The 14 crystals of two elements in the table below are compared by their Fermi velocity and density of states near the Fermi level, which were computed with GPAW 26.7.0 at the SCAN level. The crystal structures used here had already been relaxed with PBE before these calculations were carried out. It should be said that the mean atomic mass does not come from the calculations but simply from the formula of each crystal.

| crystal | structure | mean Fermi velocity (×10⁵ m/s) | DOS within 0.2 eV of the Fermi level (states/eV per atom) | mean atomic mass (u) |
|---|---|---|---|---|
| AlCo | CsCl type | 3.0 | 0.38 | 43.0 |
| TiAl | CsCl type | 3.2 | 0.95 | 37.4 |
| TiCu | R-3m | 3.4 | 1.20 | 55.7 |
| FeGe | P6_3/mmc | 3.8 | 0.80 | 64.2 |
| Ti2O | CdI2 type | 4.1 | 0.34 | 37.2 |
| TiAl | P4/mmm | 4.2 | 0.76 | 37.4 |
| Ge3Pb | P3m1 | 4.3 | 0.18 | 106.3 |
| Ta2C | CdI2 type | 4.4 | 0.23 | 124.6 |
| FeGe | NiAs type | 4.5 | 0.34 | 64.2 |
| CoPt | CsCl type | 4.8 | 0.68 | 127.0 |
| WN | zinc blende | 4.9 | 0.91 | 98.9 |
| NiAs | NiAs type | 5.7 | 0.54 | 66.8 |
| Ta2Mo | Fmmm | 5.7 | 0.88 | 152.6 |
| Li2Au | R3m | 8.8 | 0.33 | 70.3 |

The two ends of the range of Fermi velocity are Li2Au, with the highest Fermi velocity of 8.8 ×10⁵ m/s, and AlCo, with the lowest Fermi velocity of 3.0 ×10⁵ m/s. There is a tendency in the table for a higher Fermi velocity to go together with a higher mean atomic mass, even if not every crystal fits it. NiAs does not follow this trend, however: its Fermi velocity is higher than that of Ta2C (5.7 ×10⁵ m/s against 4.4 ×10⁵ m/s), yet its mean atomic mass, 66.8 u, is lower than the 124.6 u of Ta2C. Taking only the 3 crystals that contain aluminium, the mean Fermi velocity is 3.5 ×10⁵ m/s, while for the remaining crystals it is 4.9 ×10⁵ m/s.